Calculated with r2SCAN in the unnamed plane-wave code, the work function, mean nearest-neighbour distance and surface energy of 14 films that contain germanium are listed here.

\begin{tabular}{lrrrrr}
\hline
crystal & crystal structure & film & work function (eV) & mean nearest-neighbour distance (Å) & surface energy (J/m²) \\
\hline
ZrPtGe2(100) & Pmn2\_1 & 6.1 Å & 4.435 & 2.63 & 1.32 \\
NbGe2(11-20) & P6\_222 & 8.2 Å & 4.245 & 2.63 & 1.68 \\
TiSiGe(110) & Fdd2 & 6.4 Å & 4.285 & 2.56 & 1.71 \\
TiNbSiGe(010) & Cm & 3.6 Å & 3.944 & 2.54 & 1.68 \\
WMoSi3Ge(010) & Amm2 & 6.9 Å & 4.282 & 2.54 & 2.21 \\
W2SiGe(11-20) & P-6m2 & 6.3 Å & 4.364 & 2.53 & 1.70 \\
HfTiSi2Ge2(110) & F222 & 6.4 Å & 4.711 & 2.51 & 1.54 \\
Y2Ni2Ge(100) & Immm & 4.1 Å & 3.242 & 2.48 & 1.37 \\
CuGe2As3(010) & Cc & 17.8 Å & 4.742 & 2.37 & 0.74 \\
Rh2SiGe(010) & Pmc2\_1 & 12.9 Å & 4.543 & 2.36 & 2.27 \\
Ni3Ge(311) & Cu3Au type & 4.3 Å & 4.770 & 2.34 & 2.04 \\
CoGe(010) & C2/m & 9.3 Å & 4.887 & 2.34 & 1.75 \\
Si2GeSnC2(100) & Imm2 & 9.3 Å & 4.572 & 2.01 & 1.64 \\
GeN2(110) & Pa-3 & 8.3 Å & 5.151 & 1.58 & 2.71 \\
\hline
\end{tabular}

Crystals with a larger work function mostly have a smaller mean nearest-neighbour distance. ZrPtGe2(100) and Y2Ni2Ge(100) go against this tendency. The work function of ZrPtGe2(100) is 4.435 eV and that of Y2Ni2Ge(100) is 3.242 eV, but the mean nearest-neighbour distance of ZrPtGe2(100), 2.63 Å, is larger than that of Y2Ni2Ge(100), 2.48 Å.